The table below gives the minimum direct gap and effective electron mass of 6 crystals with the wurtzite structure, calculated with r2SCAN in VASP 6.6.1. Note on method: the structures were relaxed with PBEsol ahead of, and independently of, the calculations reported here.

| crystal | minimum direct gap (eV) | electron mass (mₑ) |
|---|---|---|
| AlN | 4.848 | 0.31 |
| MgO | 4.141 | 0.36 |
| MgSe | 3.349 | 0.22 |
| ZnS | 2.891 | 0.20 |
| ZnSe | 2.007 | 0.13 |
| ZnO | 1.237 | 0.19 |

The effective electron mass ranges from 0.13 mₑ for ZnSe up to 0.36 mₑ for MgO. There is a general tendency for the effective electron mass to be larger where the minimum direct gap is larger, although the pattern is not strict. One departure from the trend involves AlN and MgO. The minimum direct gap is 4.848 eV for AlN and 4.141 eV for MgO, whereas the effective electron mass is 0.31 mₑ and 0.36 mₑ respectively, so the effective electron mass of AlN is smaller despite its larger minimum direct gap.